Results for single layers: minimum direct gap and electron affinity

The following table gives the minimum direct gap and electron affinity of 13 single layers. Every value in it was calculated with rev-vdW-DF2 in Quantum ESPRESSO 7.5.

```
crystal    minimum direct gap (eV)  electron affinity (eV)
PbBi2Te4                     1.265                   4.540
WSe2                         1.629                   3.763
PbPTe3                       1.082                   4.285
GePbPBr                      1.003                   4.633
Ga5InTe6                     1.296                   3.885
CdSnP2S6                     2.106                   3.979
Ga2SeS                       2.223                   4.104
WS3                          1.081                   4.861
CdPbBr4                      3.280                   4.127
TiTe2                        0.473                   5.299
SiC                          2.537                   2.646
Sb4Te3Se3                    0.617                   4.933
GeSnPCl                      1.405                   4.649
```

If I compare two crystals from the table, the one with the larger minimum direct gap more often than not has the smaller electron affinity. Not every pair fits. For CdPbBr4 and WSe2 the minimum direct gap is 3.280 eV and 1.629 eV, the electron affinity 4.127 eV and 3.763 eV, so CdPbBr4 has the larger electron affinity in spite of its larger minimum direct gap.

GeSnPCl and PbPTe3 break the tendency too. I get a larger minimum direct gap for GeSnPCl (1.405 eV, compared with 1.082 eV for PbPTe3), but the electron affinity of GeSnPCl is larger, at 4.649 eV compared with 4.285 eV. I find the largest electron affinity for TiTe2, at 5.299 eV, and the smallest for SiC, at 2.646 eV.